## Band gap and mean nearest-neighbour distance across sheets that contain tellurium

The following table gathers the band gap and mean nearest-neighbour distance of 18 sheets that contain tellurium. All values come from calculations with r2SCAN+rVV10, carried out in VASP.

| crystal | form | band gap (eV) | mean nearest-neighbour distance (Å) |
|---|---|---|---|
| Ti2Te2C | 3 layers | 0.000 | 2.380 |
| SiTe2 | 2 layers | 1.349 | 2.519 |
| Nb2TeS3 | single layer | 0.000 | 2.533 |
| AlGa2In3Te2Se4 | single layer | 1.787 | 2.541 |
| Mo2Te3S | single layer | 1.178 | 2.564 |
| GeTeSe | single layer | 0.000 | 2.652 |
| WTe2 | 3 layers | 1.104 | 2.721 |
| TaTe2 | single layer | 0.000 | 2.801 |
| HfTaTe4 | 2 layers | 0.000 | 2.822 |
| Sb4Te2Se3S | 2 layers | 0.403 | 2.842 |
| HfTe2 | single layer | 0.000 | 2.883 |
| GeSb2Te3Se | single layer | 0.502 | 2.893 |
| SnTe | single layer | 0.930 | 2.901 |
| In2GeTe4 | 2 layers | 0.000 | 2.905 |
| Ge2BiSb3Te8 | single layer | 0.553 | 2.951 |
| BiSbTe2S | 2 layers | 0.741 | 2.973 |
| BiSbTe2Se | turned 180°, Te over Se | 0.684 | 3.015 |
| Bi2Te3 | turned 180°, Te over Te | 1.112 | 3.097 |

The mean nearest-neighbour distance ranges from 2.380 Å for Ti2Te2C up to 3.097 Å for Bi2Te3. In this table, the band gap and the mean nearest-neighbour distance show no clear relation to each other.